For 6 sheets that contain oxygen, the density of states near the Fermi level and energy above the bulk were calculated with rev-vdW-DF2 in Quantum ESPRESSO 7.5, and the results are collected in the table.

| crystal | form | DOS within 0.2 eV of the Fermi level (states/eV per atom) | energy above the bulk (J/m²) |
|---|---|---|---|
| CoSO | 2 layers | 1.160 | 0.661 |
| TaMoO4 | 2 layers | 0.314 | 0.341 |
| ReWO6 | 2 layers | 0.310 | 0.382 |
| CuPbO2 | 4 layers | 0.261 | 0.713 |
| CuSnO2 | 3 layers | 0.257 | 0.287 |
| CuSn2O3 | single layer | 0.182 | 0.417 |

There is no obvious connection here between the density of states near the Fermi level and the energy above the bulk. For CuPbO2 the density of states near the Fermi level is 0.261 states/eV per atom and for CuSnO2 it is 0.257 states/eV per atom, almost the same. Their energy above the bulk, at 0.713 J/m² and 0.287 J/m², is clearly different. Of the crystals in the table, CoSO has the highest density of states near the Fermi level at 1.160 states/eV per atom, and CuSn2O3 has the lowest, at 0.182 states/eV per atom. Taking the 3 crystals that contain copper as a group, their mean density of states near the Fermi level is 0.233 states/eV per atom. The remaining crystals average 0.595 states/eV per atom.